The following table gives maximum atomic spin moment and density of states near the Fermi level for each of 6 point defects in crystals that contain antimony, as calculated at the PBEsol level in VASP.

| crystal | crystal structure | defect | max. spin moment of an atom (μB) | DOS within 0.4 eV of the Fermi level (states/eV per atom) |
|---|---|---|---|---|
| FeSb3 | Im-3 | Sn-doped, cell of 32 atoms | 0.87 | 0.74 |
| Co3Ag3Sb2 | P4mm | 25% Sn | 1.56 | 0.90 |
| FeNi6Sb | P4/mmm | Ni vacancy (next to 4 Fe and 8 Ni), cell of 31 atoms | 2.92 | 0.83 |
| MnCrSb2 | Pnnm | 12.5% V | 2.95 | 0.64 |
| MnRhSb | half-Heusler | In-doped, cell of 24 atoms | 3.66 | 0.68 |
| MnCuSb | I-4m2 | Sb vacancy, cell of 23 atoms | 3.92 | 0.46 |

Of all entries, the Sb vacancy in MnCuSb shows the lowest density of states near the Fermi level, 0.46 states/eV per atom, and Co3Ag3Sb2 with 25% Sn the highest, 0.90 states/eV per atom. The maximum atomic spin moment and the density of states near the Fermi level tend to move in opposite directions: a larger maximum atomic spin moment usually comes with a lower density of states near the Fermi level. Against this trend, Co3Ag3Sb2 with 25% Sn has a larger maximum atomic spin moment than Sn-doped FeSb3 (1.56 μB versus 0.87 μB), and still the density of states near the Fermi level of Co3Ag3Sb2 with 25% Sn is higher: 0.90 states/eV per atom against 0.74 states/eV per atom. Averaged over the 3 crystals that contain manganese, the density of states near the Fermi level is 0.59 states/eV per atom. For the remaining crystals the average is 0.82 states/eV per atom. The maximum atomic spin moment is almost equal for the Ni vacancy in FeNi6Sb (2.92 μB) and MnCrSb2 with 12.5% V (2.95 μB), whereas the density of states near the Fermi level is 0.83 states/eV per atom for the former and 0.64 states/eV per atom for the latter.